**Table of volume per atom, density and maximum zone-centre phonon frequency without LO shift for crystals of four elements**

The table below lists the volume per atom, density and maximum zone-centre phonon frequency without LO shift I have calculated so far for 10 crystals of four elements, using PBEsol in the unnamed code.

```
crystal      structure  volume per atom (Å³)  density (g/cm³)  max. phonon at Γ, no LO shift (cm⁻¹)
NaLiIn2Se4      C222_1                  29.3             4.08                                316.24
BaCaTi2O6        I-42m                  11.9             5.17                                784.33
La2YAlO6        P4/mmm                  13.2             6.15                                839.82
Zn2CdHgSe4         R3m                  25.3             6.22                                222.24
Cs2Pt3Se2S2       Fmm2                  27.5             7.21                                347.60
CdSnPbH2          P3m1                  18.6             7.84                               1390.58
CdCo6Cu2Si3       Cmmm                  11.1             8.44                                421.53
TiTaNb2N4         P3m1                  10.2             9.61                                680.22
AlGaAu2O4         R-3m                  11.5            10.00                                715.31
ZrNb2WN4          P3m1                  10.6            10.12                                650.76
```

On the whole, a lower density is mostly found in the crystals whose volume per atom is larger. I note an exception in Cs2Pt3Se2S2 compared with BaCaTi2O6: its volume per atom is larger (27.5 Å³ versus 11.9 Å³), while its density is higher (7.21 g/cm³ versus 5.17 g/cm³).

Despite the larger volume per atom of Cs2Pt3Se2S2, its density exceeds that of BaCaTi2O6. I attribute this to the heavier atoms of Cs2Pt3Se2S2, with a mean atomic mass of 119 u compared with 37 u, since density is mean atomic mass over volume per atom. NaLiIn2Se4 comes out with the largest volume per atom in the table, 29.3 Å³, while the smallest volume per atom, 10.2 Å³, belongs to TiTaNb2N4. The 3 crystals that contain selenium have a mean volume per atom of 27.4 Å³, while the others average 12.4 Å³.